## Calculated formation energy and volume per atom of crystals of space group Cmcm

We calculate the formation energy and volume per atom of 10 crystals of space group Cmcm with MACE-MPA-0, using MACE, and collect the values in the table below. The mean atomic mass in the table follows from the formula and is not a calculated result.

```
crystal   formation energy (eV/atom)  mean atomic mass (u)  volume per atom (Å³)
NaNbO3                         -2.57                 32.78                 12.37
SrNbO3                         -2.79                 45.70                 13.24
SrScCuS3                       -1.62                 48.72                 20.18
Ti2V                            0.11                 48.89                 15.78
AlCoRu                         -0.21                 62.33                 12.96
SrLuCuS3                       -1.69                 70.39                 21.06
ZrNi                           -0.45                 74.96                 16.84
ZrAg                           -0.03                 99.55                 20.41
BaSn                           -0.71                128.02                 39.64
Ta3Mo                          -0.08                159.70                 17.53
```

A larger volume per atom tends to go with a higher mean atomic mass in this table. Counter to this tendency, the mean atomic mass of SrLuCuS3 (70.39 u) is lower than that of Ta3Mo (159.70 u), even though the volume per atom of SrLuCuS3 is larger (21.06 Å³ vs 17.53 Å³).

Of all entries, BaSn reaches the largest volume per atom (39.64 Å³), while NaNbO3 shows the smallest (12.37 Å³). SrScCuS3 and ZrAg have nearly the same volume per atom (20.18 Å³ and 20.41 Å³) but clearly different values of the mean atomic mass (48.72 u and 99.55 u).